### Calculated maximum gap near the Fermi level, change in volume per atom, distance to the site's neighbours and substitution energy of chlorine-doped crystals

Listed below are 12 chlorine-doped crystals and their maximum gap near the Fermi level, change in volume per atom, distance to the site's neighbours and substitution energy, each computed in the unnamed plane-wave code with r2SCAN.

| crystal | crystal structure | defect | max. gap near the Fermi level (eV) | change in volume (%) | mean distance to neighbours (Å) | substitution energy (eV) |
|---|---|---|---|---|---|---|
| AlN | wurtzite | Cl-doped, cell of 72 atoms | 4.4 | 2.375 | 2.3881 | 8.6 |
| Na4SeSO8 | F222 | Cl-doped, cell of 28 atoms | 3.0 | 8.078 | 2.6726 | 1.6 |
| ZrTiO4 | Pmc2_1 | Cl-doped, cell of 24 atoms | 2.6 | -1.363 | 2.7565 | 3.2 |
| Sc2SeO2 | I4/mmm | Cl-doped, cell of 25 atoms | 2.2 | -0.030 | 3.3361 | -0.1 |
| Ga2S3 | Cc | Cl-doped, cell of 30 atoms | 1.7 | 1.672 | 2.3402 | 1.0 |
| MgSb2O6 | P4_2/mnm | Cl-doped, cell of 36 atoms | 1.6 | 5.125 | 2.3782 | 4.5 |
| AlAgTe2 | I-42d | Cl-doped, cell of 32 atoms | 1.4 | 0.470 | 2.9202 | 0.8 |
| CdAg2SiS4 | Pmn2_1 | Cl-doped, cell of 32 atoms | 1.4 | 3.012 | 2.1265 | 1.3 |
| HfCu2Se3 | C2/m | Cl-doped, cell of 24 atoms | 0.8 | 0.300 | 2.8848 | 0.9 |
| CoSbS | P2_13 | Cl-doped, cell of 48 atoms | 0.8 | 0.647 | 2.4807 | 1.0 |
| ZnHgS2 | P3m1 | Cl-doped, cell of 36 atoms | 0.5 | 1.193 | 2.7947 | 0.0 |
| Pb3TeS2 | P-3m1 | Cl-doped, cell of 24 atoms | 0.3 | -0.821 | 3.2253 | -0.5 |

The lowest substitution energy was calculated for Cl-doped Pb3TeS2, -0.5 eV, whereas Cl-doped AlN reaches the highest substitution energy in the set, 8.6 eV. An inverse relation between substitution energy and distance to the site's neighbours is observed: a higher substitution energy mostly goes with a smaller distance to the site's neighbours.

A counterexample is Cl-doped ZrTiO4, whose substitution energy (3.2 eV) is higher than that of Cl-doped Ga2S3 (1.0 eV) but whose distance to the site's neighbours (2.7565 Å) is larger than the value for Cl-doped Ga2S3 (2.3402 Å). Averaged over the 6 crystals that contain sulfur, the substitution energy is 0.7 eV. For the remaining crystals the mean is 3.0 eV.